Formation energy, net spin moment per atom and volume per atom of crystals that contain lithium

We used VASP with PBE+U to calculate the formation energy, net spin moment per atom and volume per atom of 10 crystals that contain lithium. The table shows what came out.

| crystal | structure | formation energy (eV/atom) | net moment per atom (μB) | volume per atom (Å³) |
|---|---|---|---|---|
| Li3MnO3 | P4_2/mnm | -2.13 | 0.000 | 10.38 |
| Na2LiCoF6 | P2_1/c | -2.77 | 0.000 | 11.52 |
| LiFe2AgO4 | Imma | -1.43 | 0.000 | 10.87 |
| LiFeCO4 | Pnma | -1.92 | 0.000 | 9.89 |
| LiV6O15 | Cm | -2.33 | 0.045 | 12.84 |
| LiMn4Fe3O12 | Im-3 | -1.72 | 0.050 | 10.20 |
| RbLiMnF6 | Imma | -2.79 | 0.333 | 15.23 |
| BaLiMn2F11 | I4/mcm | -2.93 | 0.400 | 14.82 |
| Li2MgFeF7 | Ima2 | -3.17 | 0.455 | 12.31 |
| LiEu2Si3 | C2/m | -0.47 | 2.368 | 22.59 |

We split the table into the 5 crystals that contain oxygen and the others. The mean net spin moment per atom is 0.019 μB for the first group and 0.711 μB for the second. In general, the volume per atom and the net spin moment per atom go up together, although not in every case. Na2LiCoF6 and LiMn4Fe3O12 depart from this pattern. The volume per atom is larger for Na2LiCoF6 (11.52 Å³) than for LiMn4Fe3O12 (10.20 Å³), yet the net spin moment per atom of Na2LiCoF6, at 0.000 μB, is smaller than the 0.050 μB found for LiMn4Fe3O12. RbLiMnF6 compared with Li2MgFeF7 does not follow the tendency either. With 15.23 Å³ against 12.31 Å³, RbLiMnF6 has the larger volume per atom, yet RbLiMnF6 has a net spin moment per atom of 0.333 μB, which is smaller than the 0.455 μB we got for Li2MgFeF7.